# Exercise on crystals that contain gallium: mean nearest-neighbour distance, estimated Vickers hardness and Debye temperature

We start from 7 crystals that contain gallium. For each of them the table gives the mean nearest-neighbour distance, estimated Vickers hardness and Debye temperature, calculated at the LDA level with CP2K. Not all of these crystals need be possible to make. The calculations do not settle that question, and some entries exist only on paper.

| crystal | mean nearest-neighbour distance (Å) | estimated Vickers hardness (GPa) | elastic Debye temperature (K) |
|---|---|---|---|
| Ga3InSb4 (P-43m) | 2.6557 | 4.4 | 243 |
| Al2GaInSb4 (Pm) | 2.6505 | 4.4 | 257 |
| GaSb (zinc blende) | 2.6222 | 5.2 | 268 |
| Al2GaSb2As (Imm2) | 2.5099 | 5.4 | 307 |
| AlGa2As3 (I-4m2) | 2.4343 | 6.8 | 357 |
| Al2Ga2SbP3 (Pm) | 2.3794 | 7.0 | 409 |
| AlGaInN3 (P3m1) | 1.9376 | 13.0 | 559 |

Check the ranking: by Debye temperature and by mean nearest-neighbour distance, the crystals stand in exactly opposite order. The mean nearest-neighbour distance ranges from 1.9376 Å for AlGaInN3 to 2.6557 Å for Ga3InSb4.